Below, the longitudinal speed of sound and density are listed for 7 crystals of space group P-3m1. These values were obtained from calculations with PBE in VASP 6.6.1.

| crystal | longitudinal speed of sound (km/s) | density (g/cm³) |
|---|---|---|
| Cs2SnF6 | 2.6 | 4.4 |
| Sn3TeSe2 | 3.7 | 6.1 |
| Mg2PbSe3 | 4.1 | 5.7 |
| Ge2PbS3 | 4.5 | 5.6 |
| MgCu2N2 | 5.8 | 5.6 |
| LaScAl2O6 | 7.5 | 4.6 |
| BaSr2Ti3O9 | 7.6 | 5.3 |

No clear tendency is found when the longitudinal speed of sound is compared with the density in this set. The highest density in the table is found for Sn3TeSe2 (6.1 g/cm³), and the lowest for Cs2SnF6 (4.4 g/cm³). The densities here are likely slightly too low, since PBE usually gives volumes slightly larger than measured.